The Grüneisen parameter and heat capacity at 300 K of 12 crystals that contain scandium are given in the table below. None of these values is measured: each was calculated with PBEsol in Quantum ESPRESSO 7.5.

\begin{tabular}{lrrr}
\hline
crystal & structure & Grüneisen parameter at 300 K & isobaric heat capacity at 300 K (J/(K·mol of atoms)) \\
\hline
Sc4Se3S & Pm-3m & 2.1 & 24.4 \\
ScZr2B6 & R-3m & 1.3 & 16.1 \\
ScTi3Ru4 & Im-3m & 1.7 & 23.3 \\
Sc3TlB & Pm-3m & 1.3 & 23.0 \\
YSc2N3 & P-3m1 & 1.8 & 19.9 \\
ScAlRh2 & P4/mmm & 1.8 & 23.2 \\
ScAlN2 & P3m1 & 0.7 & 17.3 \\
ScAl3N4 & Cm & 0.7 & 16.4 \\
Sc2ZrB6 & R-3m & 1.3 & 16.2 \\
ScIr & CsCl type & 1.7 & 23.5 \\
ScPd3 & Cu3Au type & 2.2 & 24.7 \\
Sc4Sb3P & Pm-3m & 1.9 & 24.0 \\
\hline
\end{tabular}

ScPd3 comes out with the highest heat capacity at 300 K in the table, 24.7 J/(K·mol of atoms), whilst ScZr2B6 has the lowest heat capacity at 300 K, 16.1 J/(K·mol of atoms). There is a general tendency for the heat capacity at 300 K to be higher where the Grüneisen parameter is larger.

ScZr2B6 goes against this. Its Grüneisen parameter is larger than that of ScAlN2 (1.3 against 0.7), yet its heat capacity at 300 K is lower (16.1 J/(K·mol of atoms) against 17.3 J/(K·mol of atoms)). Likewise, YSc2N3 has a larger Grüneisen parameter than ScTi3Ru4 (1.8 and 1.7 respectively), but the heat capacity at 300 K of YSc2N3 is lower, with 19.9 J/(K·mol of atoms) against 23.3 J/(K·mol of atoms). For the 3 crystals that contain nitrogen, the average heat capacity at 300 K comes to 17.9 J/(K·mol of atoms), against 22.0 J/(K·mol of atoms) for the remaining crystals.